# Computed maximum shift of a host atom and outward shift of the neighbours of point defects in crystals that contain gallium

For 14 point defects in crystals that contain gallium we compute the maximum shift of a host atom and outward shift of the neighbours with PET-OMat-S in UPET. The table gives the values.

```
crystal      crystal structure                                                defect  max. shift of a host atom (Å)  mean outward shift of neighbours (Å)
Zr2Ga                   I4/mcm                          Ga vacancy, cell of 23 atoms                           0.05                                -0.015
La3Mg3Ga2Tl                 P3  Ga vacancy (next to 3 La and 6 Mg), cell of 26 atoms                           0.06                                -0.001
Al3GaAs2P2                  Pm      P-on-Al antisite (site 3 of 3), cell of 32 atoms                           0.08                                 0.043
GaPt                     P2_13                          Ga vacancy, cell of 31 atoms                           0.11                                 0.014
GaInO3                     R32                   Ga-on-In antisite, cell of 40 atoms                           0.18                                -0.116
AlGa3InAs5                 R3m            Ga vacancy (site 3 of 3), cell of 29 atoms                           0.21                                -0.133
Al3Ga2InN6                P3m1     In-on-Al antisite (site 2 of 3), cell of 36 atoms                           0.21                                 0.210
GaAlAs2                   P3m1            Ga vacancy (site 1 of 3), cell of 47 atoms                           0.28                                -0.118
GaIn3P4                  P-43m                    In-on-P antisite, cell of 32 atoms                           0.28                                 0.191
AlGaAg2Se4                 I-4                          Al vacancy, cell of 31 atoms                           0.35                                -0.156
Al2GaAs3                    Cm            As vacancy (site 1 of 6), cell of 35 atoms                           0.38                                -0.157
AlGaSbAs                  P3m1                          Ga vacancy, cell of 35 atoms                           0.39                                -0.195
Ga3SbAsP                  P3m1                          As vacancy, cell of 23 atoms                           0.53                                -0.144
Ga2In2SbP3                Cmm2                          In vacancy, cell of 31 atoms                           0.93                                -0.381
```

In most cases a larger maximum shift of a host atom comes with a smaller outward shift of the neighbours. A comparison of the In-on-Al antisite in Al3Ga2InN6 and the Ga vacancy in Zr2Ga runs against this tendency. The In-on-Al antisite in Al3Ga2InN6 has the larger maximum shift of a host atom of the two (0.21 Å against 0.05 Å), while its outward shift of the neighbours (0.210 Å) is larger than that of the Ga vacancy in Zr2Ga (-0.015 Å). The 3 crystals that contain antimony have a mean outward shift of the neighbours of -0.240 Å, and the others have one of -0.022 Å.